I have now computed density and volume per atom for 15 crystals that contain oxygen with PBE, running VASP, and the results are collected in the following table. Unlike the other columns, the mean atomic mass needs no calculation beyond the formula.

```
crystal	density (g/cm³)	volume per atom (Å³)	mean atomic mass (u)
AgO2 (fluorite)	6.76	11.4	46.62
Zr2PdO6 (Fm-3m)	6.71	10.6	42.76
NbSbO (P4/nmm)	6.85	18.6	76.89
SnBi2O5 (I4mm)	6.60	19.4	77.08
Mg2ZnO3 (Cmmm)	2.84	15.8	27.00
TeO4 (Im-3m)	5.60	11.4	38.32
K3TaO3 (P4mm)	3.33	24.7	49.46
Ta2PbO3 (P-6m2)	7.06	24.2	102.85
Tb2GeO (I-4m2)	7.55	22.4	101.62
SnBi3O (P4mm)	6.22	40.6	152.33
Sr2SO (P4/mmm)	3.97	23.4	55.82
AgO (Cccm)	6.83	15.1	61.93
Li5SbO (P4/mmm)	2.40	17.1	24.64
SnO3 (P6/mmm)	5.70	12.2	41.68
NiO (Cmcm)	6.58	9.4	37.35
```

Broadly, a crystal with a higher density also has a higher mean atomic mass in these results. I note an exception in AgO compared with SnBi3O: its density is higher (6.83 g/cm³ versus 6.22 g/cm³), while its mean atomic mass is lower (61.93 u versus 152.33 u). Although the atoms of SnBi3O are heavier on average than those of AgO, SnBi3O has the lower density. This is because its volume per atom is 40.6 Å³, against 15.1 Å³ for AgO, and density is mean atomic mass over volume per atom. The density ranges from 2.40 g/cm³ for Li5SbO to 7.55 g/cm³ for Tb2GeO.